The following entries cover 10 crystals of space group I4/mmm that contain aluminium. Their Debye temperature and Young's modulus are calculated values, obtained with PET-MAD-S 1.6 in UPET.

<table>
<tr><th>crystal</th><th>elastic Debye temperature (K)</th><th>Young's modulus (GPa)</th></tr>
<tr><td>Al3In</td><td>222.88</td><td>38</td></tr>
<tr><td>Y2AlIn5</td><td>249.28</td><td>81</td></tr>
<tr><td>Al4CuW</td><td>395.98</td><td>138</td></tr>
<tr><td>Ti4AlSi3</td><td>409.90</td><td>104</td></tr>
<tr><td>Y2Al5In</td><td>419.27</td><td>127</td></tr>
<tr><td>Al</td><td>442.54</td><td>83</td></tr>
<tr><td>Al4CuMo</td><td>452.73</td><td>134</td></tr>
<tr><td>NbAl3</td><td>596.11</td><td>226</td></tr>
<tr><td>Sc2AlGaN4</td><td>865.31</td><td>385</td></tr>
<tr><td>Sc2AlN3</td><td>965.60</td><td>407</td></tr>
</table>

A higher Debye temperature generally goes with a higher Young's modulus in this table, with some exceptions. The tendency does not hold for Al and Al4CuW. With a Debye temperature of 442.54 K, Al exceeds Al4CuW (395.98 K), while its Young's modulus of 83 GPa is lower than the 138 GPa of Al4CuW. Among the entries, 3 crystals contain indium. Their mean Debye temperature is 297.14 K, while that of the others is 589.74 K. The Debye temperature is highest for Sc2AlN3 and lowest for Al3In, the two values being 965.60 K and 222.88 K.